### Selenium-doped crystals: change in volume per atom and distance to the site's neighbours

I calculated the change in volume per atom and distance to the site's neighbours of 9 selenium-doped crystals with SevenNet-l3i5+D3(BJ), using SevenNet 0.13.0, and the table lists the results.

<table>
<tr><th>crystal</th><th>crystal structure</th><th>defect</th><th>change in volume (%)</th><th>mean distance to neighbours (Å)</th></tr>
<tr><td>NiIBr</td><td>R3m</td><td>Se-doped, cell of 24 atoms</td><td>−2.6</td><td>2.3857</td></tr>
<tr><td>BaMg2Bi2</td><td>P-3m1</td><td>Se-doped, cell of 30 atoms</td><td>−1.4</td><td>2.8494</td></tr>
<tr><td>SbI3</td><td>R-3</td><td>Se-doped, cell of 32 atoms</td><td>−0.9</td><td>2.6293</td></tr>
<tr><td>GaIn7Sb7As</td><td>Cm</td><td>Se-doped, cell of 32 atoms</td><td>−0.8</td><td>2.7940</td></tr>
<tr><td>BaBrF</td><td>P4/nmm</td><td>Se-doped, cell of 24 atoms</td><td>0.3</td><td>3.5082</td></tr>
<tr><td>Sb4AsPS4</td><td>Cm</td><td>Se-doped, cell of 30 atoms</td><td>0.7</td><td>2.7608</td></tr>
<tr><td>HfSnS4</td><td>P-3m1</td><td>Se-doped, cell of 24 atoms</td><td>0.9</td><td>2.6680</td></tr>
<tr><td>CsRbCl2</td><td>P4/mmm</td><td>Se-doped, cell of 32 atoms</td><td>1.6</td><td>3.4686</td></tr>
<tr><td>GaN</td><td>zinc blende</td><td>Se-doped, cell of 32 atoms</td><td>4.6</td><td>2.3309</td></tr>
</table>

Of the crystals listed, Se-doped GaN has the largest change in volume per atom, 4.6 %, and Se-doped NiIBr the smallest, −2.6 %. Sorting the crystals by change in volume per atom brings no clear order into their distance to the site's neighbours.